The table lists the gap between filled and empty levels and maximum atomic spin moment of 11 point defects in crystals that contain silicon, calculated with LDA in CP2K. Structural relaxation had been carried out beforehand with PBEsol.

\begin{tabular}{lrrrr}
\hline
crystal & crystal structure & defect & gap between filled and empty levels (eV) & max. spin moment of an atom (μB) \\
\hline
SiSn3O8 & Cmmm & N-doped, cell of 24 atoms & 0.844 & 0.9 \\
Si3GeO8 & C2/m & 6.25\% N & 0.613 & 0.8 \\
Ge2SiN4 & Pm & N vacancy (site 2 of 8), cell of 41 atoms & 0.436 & 0.5 \\
Ni2SiO4 & spinel & Ge-doped, cell of 28 atoms & 0.413 & 1.5 \\
SiO2 & Pna2\_1 & 25\% Sb & 0.393 & 0.5 \\
SiGeN2O & Cm & Sb-doped, cell of 30 atoms & 0.381 & 0.5 \\
SnSiO4 & C222\_1 & 12.5\% Cl & 0.333 & 0.6 \\
TiSiO4 & P2 & N-doped, cell of 36 atoms & 0.194 & 0.9 \\
Y2Si2O7 & C2/m & 16.7\% Al & 0.028 & 0.4 \\
Y3SiF5 & P-62m & Y vacancy, cell of 26 atoms & 0.000 & 0.2 \\
Si3N4 & I-43d & N vacancy, cell of 27 atoms & 0.000 & 0.3 \\
\hline
\end{tabular}

Separating the 8 crystals that contain oxygen from the others gives mean gaps between filled and empty levels of 0.400 eV and 0.145 eV, respectively. A larger gap between filled and empty levels usually goes together with a larger maximum atomic spin moment in this table. One exception is the N vacancy in Ge2SiN4. Its gap between filled and empty levels is larger than that of N-doped TiSiO4 (0.436 eV against 0.194 eV), but its maximum atomic spin moment, 0.5 μB, is smaller than that of N-doped TiSiO4, 0.9 μB.